## Calculated maximum gap near the Fermi level, distance to the site's neighbours and change in volume per atom of point defects in crystals that contain beryllium

The table below lists the calculated maximum gap near the Fermi level, distance to the site's neighbours and change in volume per atom of 7 point defects in crystals that contain beryllium, obtained with PBEsol in the unnamed plane-wave code.

| crystal | crystal structure | defect | max. gap near the Fermi level (eV) | mean distance to neighbours (Å) | change in volume (%) |
|---|---|---|---|---|---|
| CsBe2BO3F2 | R32 | N-doped, cell of 36 atoms | 4.15 | 1.4455 | 0.522 |
| BeAg2SiS4 | I-4 | B-doped, cell of 40 atoms | 2.20 | 1.9367 | -2.162 |
| BeO | P4_2/mnm | Se-doped, cell of 32 atoms | 4.99 | 2.0303 | 7.399 |
| BeS | zinc blende | Si-doped, cell of 54 atoms | 1.11 | 2.2398 | 0.784 |
| BeCd3Se2S2 | Cmm2 | Cu-doped, cell of 32 atoms | 0.99 | 2.3331 | 1.016 |
| BeCdGe2As4 | I-4 | Si-doped, cell of 40 atoms | 0.40 | 2.3920 | -0.464 |
| MgBe4Se4S | Imm2 | Sb-doped, cell of 50 atoms | 1.56 | 2.5480 | 1.699 |

If the rows are compared pairwise, the one with the larger maximum gap near the Fermi level usually has the smaller distance to the site's neighbours. Against the tendency, Sb-doped MgBe4Se4S combines a larger maximum gap near the Fermi level than Cu-doped BeCd3Se2S2 (1.56 eV against 0.99 eV) with a distance to the site's neighbours that is larger (2.5480 Å against 2.3331 Å). The maximum gap near the Fermi level ranges from 0.40 eV for Si-doped BeCdGe2As4 up to 4.99 eV for Se-doped BeO. Splitting the table helps. For the 4 crystals that contain sulfur, the mean maximum gap near the Fermi level is 1.47 eV, and for the remaining ones it is 3.18 eV.